## Calculated band gaps of crystals of space group C222 that contain sulfur

We compute the band gaps of 6 crystals of space group C222 that contain sulfur with HSE06@PBE, using GPAW 26.7.0, and collect the results in the table below. A preceding relaxation with PBE provides the crystal structures used here. We derive the mean atomic mass from each formula, independently of the calculations.

```json
[
  {"crystal": "MgZn4CdSe2S4", "mean atomic mass (u)": 57.03, "band gap (eV)": 2.568},
  {"crystal": "Si2GeS6", "mean atomic mass (u)": 35.68, "band gap (eV)": 2.275},
  {"crystal": "Zn3SeS2", "mean atomic mass (u)": 56.54, "band gap (eV)": 1.967},
  {"crystal": "Zn5Te2SeS2", "mean atomic mass (u)": 72.52, "band gap (eV)": 1.790},
  {"crystal": "Zn6Te4SeS", "mean atomic mass (u)": 84.48, "band gap (eV)": 1.766},
  {"crystal": "Cd10TeSe8S", "mean atomic mass (u)": 95.78, "band gap (eV)": 1.214}
]
```

The table spans band gap values between 1.214 eV, for Cd10TeSe8S, and 2.568 eV, for MgZn4CdSe2S4. The band gap and the mean atomic mass run in opposite directions: where the band gap is larger, the mean atomic mass is usually lower. MgZn4CdSe2S4 and Si2GeS6 illustrate a departure: the band gap is 2.568 eV for MgZn4CdSe2S4 and 2.275 eV for Si2GeS6, but the mean atomic mass of MgZn4CdSe2S4 (57.03 u) is higher than that of Si2GeS6 (35.68 u). For the 3 entries that contain tellurium, the average band gap comes to 1.590 eV, while the remaining entries average 2.270 eV.